Listed below are the mean nearest-neighbour distance and surface energy of 8 films that contain platinum, as calculated in LAMMPS with EAM.

<table>
<tr><th>crystal</th><th>crystal structure</th><th>film</th><th>mean nearest-neighbour distance (Å)</th><th>surface energy (J/m²)</th></tr>
<tr><td>Fe3Pt(111)</td><td>Cu3Au type</td><td>4.2 Å</td><td>2.475</td><td>2.099</td></tr>
<tr><td>FeNi2Pt(110)</td><td>Imma</td><td>6.3 Å</td><td>2.498</td><td>2.175</td></tr>
<tr><td>Fe2NiPt(110)</td><td>Pmmm</td><td>4.2 Å</td><td>2.501</td><td>2.127</td></tr>
<tr><td>Cu4Ag3Pt(11-20)</td><td>R3m</td><td>5.4 Å</td><td>2.569</td><td>1.493</td></tr>
<tr><td>CuAu2Pt3(100)</td><td>C2/m</td><td>4.2 Å</td><td>2.589</td><td>1.916</td></tr>
<tr><td>MgPd2Pt5(100)</td><td>I4/mmm</td><td>7.8 Å</td><td>2.686</td><td>1.750</td></tr>
<tr><td>Ag2Pt3(001)</td><td>C2/m</td><td>9.0 Å</td><td>2.718</td><td>1.480</td></tr>
<tr><td>Zr2CuPt(110)</td><td>P4/mmm</td><td>4.7 Å</td><td>2.793</td><td>1.860</td></tr>
</table>

As a general tendency, rather than a rule, the crystals with a higher surface energy are those with a smaller mean nearest-neighbour distance. Compared with Cu4Ag3Pt(11-20), Zr2CuPt(110) has the higher surface energy (1.860 J/m² against 1.493 J/m²) and nevertheless the larger mean nearest-neighbour distance (2.793 Å against 2.569 Å), contrary to the tendency. Separating the 3 crystals that contain iron from the remainder gives mean values of the surface energy of 2.134 J/m² and 1.700 J/m², respectively.